Using GPAW, PBEsol calculations were carried out for 6 point defects in crystals that contain thallium. The table holds their calculated change in volume per atom, distance to the site's neighbours and maximum gap near the Fermi level.

<table>
<tr><th>crystal</th><th>crystal structure</th><th>defect</th><th>change in volume (%)</th><th>mean distance to neighbours (Å)</th><th>max. gap near the Fermi level (eV)</th></tr>
<tr><td>AlTlF4</td><td>I4/mcm</td><td>O-doped, cell of 24 atoms</td><td>0.3</td><td>1.8631</td><td>3.02</td></tr>
<tr><td>NaCa2TlI6</td><td>Amm2</td><td>Te-doped, cell of 30 atoms</td><td>−0.4</td><td>3.1704</td><td>2.64</td></tr>
<tr><td>AlTlAsP</td><td>P3m1</td><td>Pb-doped, cell of 36 atoms</td><td>0.5</td><td>2.6747</td><td>0.28</td></tr>
<tr><td>Tl3AsS3</td><td>R3m</td><td>P-doped, +1.6% biaxial strain in the (0001) plane, cell of 28 atoms</td><td>−0.8</td><td>2.1305</td><td>0.70</td></tr>
<tr><td>TlPbI3</td><td>Cmcm</td><td>16.7% Se</td><td>−6.5</td><td>2.9076</td><td>1.87</td></tr>
<tr><td>VTl3Se4</td><td>I-43m</td><td>25% As</td><td>−6.4</td><td>2.4275</td><td>0.20</td></tr>
</table>

Pb-doped AlTlAsP had the largest change in volume per atom, at 0.5 %, and TlPbI3 with 16.7% Se the smallest, at −6.5 %. Sorting by the change in volume per atom did not bring the maximum gap near the Fermi level into any clear order here. For TlPbI3 with 16.7% Se the change in volume per atom was −6.5 % and the maximum gap near the Fermi level 1.87 eV. For VTl3Se4 with 25% As the change in volume per atom was close, at −6.4 %, but the maximum gap near the Fermi level was 0.20 eV.